# Values of distance to the site's neighbours and change in volume per atom obtained for point defects in crystals that contain bismuth

Using VASP 6.6.1 with r2SCAN, the distance to the site's neighbours and change in volume per atom were computed for 10 point defects in crystals that contain bismuth. The table below summarises the results.

| crystal | crystal structure | defect | mean distance to neighbours (Å) | change in volume (%) |
|---|---|---|---|---|
| Cs2AgBiCl6 | Fm-3m | K-doped, cell of 40 atoms | 2.91 | 2.555 |
| Al3GaBiSb3 | Pmm2 | Sn-doped, cell of 32 atoms | 2.87 | 2.364 |
| KZnBi | P4/nmm | 12.5% Ga | 2.89 | 1.082 |
| TaBiSN2 | P-6m2 | 16.7% Pb | 2.52 | 0.326 |
| BaBiO3 | C2/m | 16.7% C | 2.20 | 0.300 |
| BaMg2Bi2 | P-3m1 | 8.33% Sn | 2.89 | -0.244 |
| YBi2ClO4 | P4/mmm | 12.5% Cd | 2.28 | -0.536 |
| CsBi2 | cubic Laves | Sb-doped, cell of 24 atoms | 3.42 | -0.619 |
| ScAl2BiO6 | R3 | Cd-doped, cell of 40 atoms | 2.37 | -1.214 |
| Ba10Al10InBi | Pmm2 | 10% Y | 3.94 | -1.829 |

Within this table, the distance to the site's neighbours showed no consistent dependence on the change in volume per atom. Splitting the table gave a mean distance to the site's neighbours of 2.28 Å for the 3 crystals that contain oxygen and of 3.06 Å for the others.